### Calculated density and lattice parameter a of crystals of space group Im-3m that contain arsenic

For 8 crystals of space group Im-3m that contain arsenic, the table gives the density and lattice parameter a as calculated with PBE in VASP 6.6.1. The column of mean atomic mass follows from the chemical formula and was not calculated.

| crystal | density (g/cm³) | a (Å) | mean atomic mass (u) |
|---|---|---|---|
| Pb4As | 8.568 | 7.050 | 180.74 |
| In3As | 6.525 | 5.967 | 104.85 |
| As4Te3 | 6.366 | 7.087 | 97.50 |
| ZrB3As4 | 5.882 | 6.206 | 52.92 |
| As | 5.252 | 5.197 | 74.92 |
| As4S | 5.098 | 6.001 | 66.35 |
| Si3As | 3.860 | 5.150 | 39.79 |
| Sc3As | 3.676 | 5.744 | 52.45 |

Of the crystals in the table, As4Te3 has the largest lattice parameter a, 7.087 Å, and Si3As the smallest lattice parameter a, 5.150 Å. Crystals with a higher density tend to have a larger lattice parameter a as well, though not without exception. Compare In3As and ZrB3As4: the first has the higher density, 6.525 g/cm³ against 5.882 g/cm³, but its lattice parameter a is smaller, 5.967 Å against 6.206 Å. Volumes calculated with PBE tend to exceed measured ones a little, so the densities come out slightly low.